**Results for aluminium vacancies: defect formation energy, outward shift of the neighbours and maximum shift of a host atom**

The following table holds 12 aluminium vacancies together with their defect formation energy, outward shift of the neighbours and maximum shift of a host atom, all calculated by me with PET-OMAD-S in UPET.

| crystal | crystal structure | defect | defect formation energy (eV) | mean outward shift of neighbours (Å) | max. shift of a host atom (Å) |
|---|---|---|---|---|---|
| CaAl2InAs | P3m1 | Al vacancy (4-fold site), cell of 29 atoms | -0.4 | -0.382 | 0.588 |
| Al13Os4 | C2/m | Al vacancy (site 4 of 7), cell of 33 atoms | 0.6 | -0.109 | 0.497 |
| AlBSbP | Pmm2 | Al vacancy, cell of 31 atoms | -0.7 | -0.202 | 0.311 |
| ZrAl2Ga | I4/mmm | Al vacancy, cell of 35 atoms | 2.2 | -0.046 | 0.171 |
| Nb3Al5 | Pmmm | Al vacancy (site 2 of 4), cell of 31 atoms | 1.1 | -0.048 | 0.149 |
| NbAl6W | P4/mmm | Al vacancy (next to 8 Al and 4 W), cell of 31 atoms | 1.0 | -0.032 | 0.088 |
| Nb3AlC2 | P6_3/mmc | Al vacancy, cell of 47 atoms | 2.6 | -0.014 | 0.074 |
| Ti4Al5Ag | P4/mmm | Al vacancy (site 1 of 3), cell of 39 atoms | 2.9 | -0.028 | 0.070 |
| ZrAl3 | I4/mmm | Al vacancy (site 1 of 3), cell of 39 atoms | 1.6 | -0.030 | 0.070 |
| HfNbAlC | P-3m1 | Al vacancy, cell of 31 atoms | 2.6 | -0.011 | 0.066 |
| Ti4Al7Pt | Pmmm | Al vacancy (site 3 of 5), cell of 23 atoms | 2.4 | -0.022 | 0.062 |
| Al11Ga | Amm2 | Al vacancy (site 7 of 8), cell of 35 atoms | 0.6 | -0.036 | 0.058 |

The maximum shift of a host atom and the outward shift of the neighbours tend to move in opposite directions: where the maximum shift of a host atom is larger, the outward shift of the neighbours is mostly smaller. One counterexample is the Al vacancy in Nb3AlC2 compared with the Al vacancy in Al11Ga. Its maximum shift of a host atom is larger (0.074 Å versus 0.058 Å), while its outward shift of the neighbours is larger (-0.014 Å versus -0.036 Å). The maximum shift of a host atom ranges from 0.058 Å for the Al vacancy in Al11Ga up to 0.588 Å for the Al vacancy in CaAl2InAs. For these neutral defects, the energies assume that atoms are exchanged with the pure elements.